Below are the surface energy, band gap, mean nearest-neighbour distance and electron affinity of 9 films with (11-20) faces that contain oxygen. All values come from PBEsol calculations run in the unnamed plane-wave code.

```
crystal,crystal structure,film,surface energy (J/m²),band gap (eV),mean nearest-neighbour distance (Å),electron affinity (eV)
InCuO2(11-20),R-3m,6.6 Å,0.9,0.37,1.8894,4.4
MgPbO3(11-20),R3c,5.4 Å,1.2,0.88,2.0579,5.9
MgZnO2(11-20),R-3m,6.0 Å,1.9,0.90,1.9937,4.0
NaBiO3(11-20),R-3,11.2 Å,0.9,0.92,2.1235,6.0
LiSbO3(11-20),R-3,5.2 Å,1.0,1.96,1.9436,5.0
GaBiTeO6(11-20),P312,5.2 Å,1.0,2.14,1.9011,5.1
LiNbO3(11-20),R3c,10.3 Å,1.1,3.13,1.8757,3.8
KBrO3(11-20),R3m,17.8 Å,0.2,3.81,1.8913,2.6
KClO3(11-20),R3m,8.6 Å,0.1,5.30,1.7531,1.1
```

Looking at the electron affinity, NaBiO3(11-20) comes out on top with 6.0 eV, and KClO3(11-20) comes last with 1.1 eV. Crystals with a larger electron affinity tend to have a larger mean nearest-neighbour distance as well, though not in every case. The trend does not hold for GaBiTeO6(11-20) and MgZnO2(11-20). The electron affinity is 5.1 eV for GaBiTeO6(11-20) and 4.0 eV for MgZnO2(11-20), while the mean nearest-neighbour distance is 1.9011 Å for GaBiTeO6(11-20), which is smaller than the 1.9937 Å of MgZnO2(11-20).